Worked example with crystals that contain phosphorus and their minimum optical phonon frequency, mean nearest-neighbour distance and Fermi velocity

For this exercise we took 7 crystals that contain phosphorus and calculated their minimum optical phonon frequency, mean nearest-neighbour distance and Fermi velocity with PBEsol, using GPAW. The results are in the table.

| crystal | structure | min. optical phonon at Γ (cm⁻¹) | mean nearest-neighbour distance (Å) | mean Fermi velocity (×10⁵ m/s) |
|---|---|---|---|---|
| TaVP2 | Imm2 | 179.54 | 2.4230 | 2.60 |
| FeP | NiAs type | 150.65 | 2.2710 | 3.10 |
| WP | I4_1md | 116.60 | 2.4482 | 4.81 |
| In2SbP | R-3m | 80.05 | 2.8039 | 8.11 |
| AlSbAsP | P3m1 | 35.83 | 2.4852 | 4.99 |
| AlBiAsP | P3m1 | 32.87 | 2.5103 | 4.61 |
| CuAsPI | Pmm2 | -43.11 | 2.4959 | 7.10 |

Of all the crystals, In2SbP had the highest Fermi velocity (8.11 ×10⁵ m/s), while TaVP2 had the lowest (2.60 ×10⁵ m/s). The Fermi velocity and the mean nearest-neighbour distance tended to move together. Crystals whose Fermi velocity was higher mostly had a mean nearest-neighbour distance that was larger. Not all crystals followed this. Compared with AlBiAsP, AlSbAsP had a higher Fermi velocity, 4.99 ×10⁵ m/s against 4.61 ×10⁵ m/s, and still a smaller mean nearest-neighbour distance, 2.4852 Å against 2.5103 Å.

As a reminder for beginners, the negative entries in the phonon table were not real negative frequencies. They marked imaginary frequencies, and these told us that the structure was unstable in this form.